**The minimum direct gaps of crystals that contain germanium**

This table brings together 19 crystals that contain germanium and their minimum direct gaps. The numbers come from SCAN calculations run in VASP. All calculations start from crystal structures relaxed with PBEsol. The mean atomic mass is fixed by the formula, so it is not a calculated result like the rest.

| crystal | mean atomic mass (u) | minimum direct gap (eV) |
|---|---|---|
| GePb2Se3 (P-3m1) | 120.66 | 0.232 |
| GeTe (R3m) | 100.11 | 0.446 |
| GeSnTeSe (R3m) | 99.48 | 0.258 |
| Ti2Pt2SiGe (P-4m2) | 97.77 | 1.167 |
| Si5Ge7 (P3m1) | 54.07 | 0.300 |
| GeSn2N4 (Pm) | 52.30 | 0.778 |
| Si4GeSn (Imm2) | 50.61 | 0.514 |
| Si3Ge (R3) | 39.22 | 1.098 |
| Si3Ge (R3m) | 39.22 | 1.451 |
| Ge3N4 (P6_3/m) | 39.13 | 2.594 |
| ZrGeO4 (P4/nbm) | 37.98 | 4.184 |
| Zr2SiGeO8 (Pmm2) | 34.26 | 2.209 |
| SiGe3O8 (Cmmm) | 31.16 | 2.853 |
| SiGe3O8 (P2/m) | 31.16 | 2.819 |
| TiGeO4 (Cmmm) | 30.75 | 1.700 |
| MgGeO3 (R-3) | 28.99 | 4.701 |
| SiGeN2O (Cc) | 28.95 | 4.308 |
| Mg2GeO4 (P-3m1) | 26.46 | 4.035 |
| Si5GeN8 (R-3m) | 23.22 | 2.961 |

On the whole, crystals with a higher mean atomic mass have a smaller minimum direct gap, though not every pair follows this. ZrGeO4 goes against this: its mean atomic mass is higher than that of TiGeO4 (37.98 u against 30.75 u), yet its minimum direct gap is larger (4.184 eV against 1.700 eV).

If we split the table, the 8 crystals that contain oxygen come to a mean minimum direct gap of 3.351 eV, against 1.073 eV for all others. No crystal here goes above the minimum direct gap of MgGeO3, which is 4.701 eV, or below that of GePb2Se3, which is 0.232 eV.